Young's modulus and elastic constant C44 of crystals of space group P4/mmm

Calculated values of Young's modulus and elastic constant C44 are given below for 19 crystals of space group P4/mmm. All were obtained with SevenNet-0 using SevenNet.

```
crystal	Young's modulus (GPa)	C44 (GPa)
ZrTiCN	340	101.3
Sc2GaInN4	273	106.2
Co6WMo	227	106.6
MnIr	221	98.2
BaHf2SnO6	213	67.0
LaYNi2O6	201	58.5
Ba2ZrTaO6	196	63.2
CaFeCO2	183	35.6
MnCoNi6	173	86.0
Mg2ZrTiO6	159	37.0
HfGeSO2	149	19.1
CaSnSO2	146	33.0
Zr2SN	141	31.4
Zr2SeN	136	28.8
ZrHfCd2O6	134	28.8
Ba2LiScO4	97	23.1
TiAl	69	40.6
Sr6TeCN2	57	14.9
Tl2PBr	21	5.4
```

- Where the elastic constant C44 is higher, the Young's modulus is, as a rule, higher too.
- This tendency is not followed by TiAl and HfGeSO2. Although TiAl has the higher elastic constant C44 (40.6 GPa against 19.1 GPa), its Young's modulus is lower (69 GPa against 149 GPa).
- Of all entries, the Young's modulus is highest for ZrTiCN (340 GPa) and lowest for Tl2PBr (21 GPa).

Calculations of this kind do not show whether all of these crystals can be made. Some of them exist only on paper.